### Volume per atom and formation energy for crystals that contain molybdenum

Calculated values of volume per atom and formation energy are reported here for 12 crystals that contain molybdenum. They were obtained with VASP 6.6.1 at the r2SCAN level. The mean atomic mass listed in the table is not a calculated quantity but follows directly from the chemical formula.

```
crystal       structure  mean atomic mass (u)  volume per atom (Å³)  formation energy (eV/atom)
Mg2CrMoN4         P-3m1                 31.57                   9.1                      -0.952
MgMoN2         P6_3/mmc                 37.07                   9.6                      -1.118
Ti4Al3Mo             Cm                 46.05                  16.1                      -0.283
WMoO6             Fm-3m                 46.97                  13.7                      -2.140
ZrTiMo2Si4         Pmm2                 55.42                  15.7                      -0.320
Ta2Nb2RuMoN6        P-6                 69.06                  11.3                      -0.741
Ta4WMo3N8          C2/m                 81.72                  10.4                      -0.801
Ta2Co9Mo            R3m                 82.35                  11.5                      -0.005
Nb2Mo3             C2/m                 94.73                  16.5                      -0.094
HfNbW2Mo4        P4/mmm                127.86                  16.5                      -0.089
Ta5Mo3           P4/mmm                149.07                  17.0                      -0.163
W7Mo              P-4m2                172.85                  16.2                       0.106
```

There is a broad tendency for the volume per atom to increase with the mean atomic mass: entries with a higher mean atomic mass mostly show a larger volume per atom. Ta4WMo3N8 and Ti4Al3Mo depart from this trend: Ta4WMo3N8 has the higher mean atomic mass (81.72 u against 46.05 u), yet its volume per atom is smaller (10.4 Å³ against 16.1 Å³). A comparison of Ta2Nb2RuMoN6 with WMoO6 gives a further counter-example. Despite its higher mean atomic mass (69.06 u, against 46.97 u for WMoO6), Ta2Nb2RuMoN6 shows a volume per atom of 11.3 Å³, which is smaller than the value of 13.7 Å³ obtained for WMoO6. The volume per atom ranges from 9.1 Å³ for Mg2CrMoN4 to 17.0 Å³ for Ta5Mo3. Taking the 4 entries that contain nitrogen separately, we obtain a mean volume per atom of 10.1 Å³, against 15.4 Å³ for the rest of the table. Calculations of this kind do not show whether all of these crystals can be made, and some of them exist only on paper.